### Computed density of states near the Fermi level and substitution energy across point defects in crystals that contain scandium

This table covers 13 point defects in crystals that contain scandium. Their density of states near the Fermi level and substitution energy come from PBEsol calculations run in Quantum ESPRESSO 7.5.

| crystal | crystal structure | defect | DOS within 0.4 eV of the Fermi level (states/eV per atom) | substitution energy (eV) |
|---|---|---|---|---|
| ScNi2 | cubic Laves | Co-doped, cell of 24 atoms | 0.860 | 0.4 |
| ScTaCO | P-6m2 | B-doped, cell of 32 atoms | 0.232 | 1.4 |
| ScN | rock salt | Hf-doped, cell of 32 atoms | 0.069 | -0.7 |
| ScZr2InN4 | R3m | Cd-doped, cell of 32 atoms | 0.188 | 0.1 |
| ScBS3 | I-4m2 | Ge-doped, cell of 25 atoms | 0.109 | -1.1 |
| ScHf5 | P-62m | Zr-doped, cell of 36 atoms | 0.836 | 0.1 |
| Sr2Sc2As2C | P-6m2 | N-doped, cell of 28 atoms | 0.379 | -2.9 |
| Sc3Ta3Al2N2 | Amm2 | In-doped, cell of 30 atoms | 0.544 | 0.1 |
| Sc3AlN | Pm-3m | Fe-doped, cell of 35 atoms | 0.542 | 2.3 |
| ScTaN2 | P6_3/mmc | C-doped, cell of 32 atoms | 0.147 | 2.3 |
| ScTiN2 | P4/mmm | Al-doped, cell of 32 atoms | 0.274 | 1.9 |
| YSc2N3 | P-3m1 | Al-doped, cell of 24 atoms | 0.035 | 2.6 |
| Sc2Al | P6_3/mmc | Si-doped, cell of 36 atoms | 1.129 | -0.7 |

The substitution energy ranges from -2.9 eV for N-doped Sr2Sc2As2C to 2.6 eV for Al-doped YSc2N3. No clear link between the substitution energy and the density of states near the Fermi level appears in these data. Only neutral defects are considered. Atoms are exchanged with the pure elements in the energies given.